# Elastic constant C11, elastic constant C12, minimum optical phonon frequency and mean nearest-neighbour distance for a set of crystals that contain zirconium

The following table contains the elastic constant C11, elastic constant C12, minimum optical phonon frequency and mean nearest-neighbour distance of 10 crystals that contain zirconium. All values are calculated, using PET-OMAD-S in UPET.

```
crystal	C11 (GPa)	C12 (GPa)	min. optical phonon at Γ (cm⁻¹)	mean nearest-neighbour distance (Å)
Ba2ZrTiTe6 (P-3m1)	57	35	-33.42	2.972
ZrV2 (cubic Laves)	119	126	132.51	2.712
ZrTiGe2 (P-6m2)	171	92	194.53	2.617
Zr3Pd5 (P4/mmm)	174	154	57.90	2.776
Lu3ZrSe4 (Pm-3m)	191	22	-83.65	2.768
ZrNb3Al2C2 (P3m1)	266	76	76.61	2.357
ZrSiO (P4/nmm)	309	133	148.45	2.229
ScZr2C3 (I4/mmm)	359	164	157.02	2.317
ZrMo3C2N2 (P-3m1)	455	176	104.33	2.178
ZrTa3Nb4N8 (P3m1)	500	190	56.36	2.188
```

The largest mean nearest-neighbour distance in the table belongs to Ba2ZrTiTe6, at 2.972 Å. The smallest belongs to ZrMo3C2N2, at 2.178 Å. In most cases, a crystal with a higher elastic constant C11 has a smaller mean nearest-neighbour distance. Comparing Zr3Pd5 with ZrV2 gives a counterexample. The elastic constant C11 is higher for Zr3Pd5 (174 GPa against 119 GPa), while the mean nearest-neighbour distance is larger (2.776 Å against 2.712 Å). Another exception concerns Lu3ZrSe4 and ZrTiGe2. Of the two, Lu3ZrSe4 has the higher elastic constant C11, 191 GPa as opposed to 171 GPa. Its mean nearest-neighbour distance, however, is larger than that of ZrTiGe2, at 2.768 Å against 2.617 Å. For clarity: imaginary phonon frequencies are recorded in the table as negative numbers. A structure with such frequencies is not stable in the form considered.